Using MACE with MACE-MPA-0, the change in volume per atom, distance to the site's neighbours and substitution energy were calculated for 11 nitrogen-doped crystals that contain carbon, and the results are gathered in the table.

```json
[
  {"crystal": "Ti4C3", "crystal structure": "R-3m", "defect": "N-doped, cell of 28 atoms", "change in volume (%)": 0.1, "mean distance to neighbours (Å)": 2.19, "substitution energy (eV)": -1.304},
  {"crystal": "Ta3AlC2", "crystal structure": "P6_3/mmc", "defect": "N-doped, cell of 48 atoms", "change in volume (%)": -0.1, "mean distance to neighbours (Å)": 2.20, "substitution energy (eV)": -0.399},
  {"crystal": "Si4SnC5", "crystal structure": "P3m1", "defect": "N-doped, cell of 30 atoms", "change in volume (%)": -0.5, "mean distance to neighbours (Å)": 1.98, "substitution energy (eV)": -0.838},
  {"crystal": "TaSiC2", "crystal structure": "P-4m2", "defect": "N-doped, cell of 32 atoms", "change in volume (%)": -0.6, "mean distance to neighbours (Å)": 1.98, "substitution energy (eV)": -1.946},
  {"crystal": "La2C3", "crystal structure": "I-43d", "defect": "N-doped, cell of 40 atoms", "change in volume (%)": -0.4, "mean distance to neighbours (Å)": 1.33, "substitution energy (eV)": -1.258},
  {"crystal": "Hf2W2C3", "crystal structure": "R-3m", "defect": "N-doped, cell of 28 atoms", "change in volume (%)": -0.2, "mean distance to neighbours (Å)": 2.25, "substitution energy (eV)": -0.894},
  {"crystal": "TiTaC2", "crystal structure": "R-3m", "defect": "N-doped, cell of 28 atoms", "change in volume (%)": -0.3, "mean distance to neighbours (Å)": 2.22, "substitution energy (eV)": -1.306},
  {"crystal": "Si3C", "crystal structure": "P3m1", "defect": "N-doped, cell of 36 atoms", "change in volume (%)": 0.4, "mean distance to neighbours (Å)": 2.04, "substitution energy (eV)": -0.610},
  {"crystal": "Ge7C", "crystal structure": "P-43m", "defect": "N-doped, cell of 32 atoms", "change in volume (%)": 0.7, "mean distance to neighbours (Å)": 2.12, "substitution energy (eV)": -0.549},
  {"crystal": "SnC", "crystal structure": "P6_3mc", "defect": "N-doped, cell of 48 atoms", "change in volume (%)": 0.1, "mean distance to neighbours (Å)": 2.21, "substitution energy (eV)": -1.052},
  {"crystal": "Hf8C5", "crystal structure": "R-3m", "defect": "N-doped, cell of 26 atoms", "change in volume (%)": -0.9, "mean distance to neighbours (Å)": 2.30, "substitution energy (eV)": -1.863}
]
```

The distance to the site's neighbours spans from 1.33 Å for N-doped La2C3 up to 2.30 Å for N-doped Hf8C5. Knowing the distance to the site's neighbours of a crystal here tells us little about its substitution energy.

Here the defects carry no charge, and their energies assume that atoms are exchanged with the pure elements.